# Maximum gap near the Fermi level, defect formation energy and maximum atomic spin moment of hydrogen vacancies, calculated values

Below are 8 hydrogen vacancies with their maximum gap near the Fermi level, defect formation energy and maximum atomic spin moment. The values were calculated with r2SCAN, using GPAW.

| crystal | crystal structure | defect | max. gap near the Fermi level (eV) | defect formation energy (eV) | max. spin moment of an atom (μB) |
|---|---|---|---|---|---|
| Sr2FeH6 | Fm-3m | H vacancy, cell of 35 atoms | 1.271 | 1.62 | 0.47 |
| CsKHCl | P4mm | H vacancy, cell of 31 atoms | 2.192 | 0.82 | 0.01 |
| RbH | rock salt | H vacancy, cell of 31 atoms | 2.251 | 0.99 | 0.01 |
| Li2PtH4 | I4/mmm | H vacancy, cell of 27 atoms | 0.894 | 1.45 | 0.28 |
| CaMg3H8 | Immm | H vacancy (next to 1 Ca, 1 H and 2 Mg), cell of 23 atoms | 2.173 | 1.38 | 0.04 |
| NaHS | P2_1/m | H vacancy, cell of 35 atoms | 3.224 | 1.53 | 0.43 |
| LiHS | Pmc2_1 | H vacancy (site 1 of 2), cell of 23 atoms | 3.280 | 1.59 | 0.45 |
| Sr2H3I | P-3m1 | H vacancy (12-fold site), cell of 23 atoms | 1.886 | 1.06 | 0.02 |

Of the crystals in the table, the H vacancy in Sr2FeH6 has the highest defect formation energy, 1.62 eV, and the H vacancy in CsKHCl the lowest defect formation energy, 0.82 eV. On the whole, the maximum atomic spin moment is larger where the defect formation energy is higher.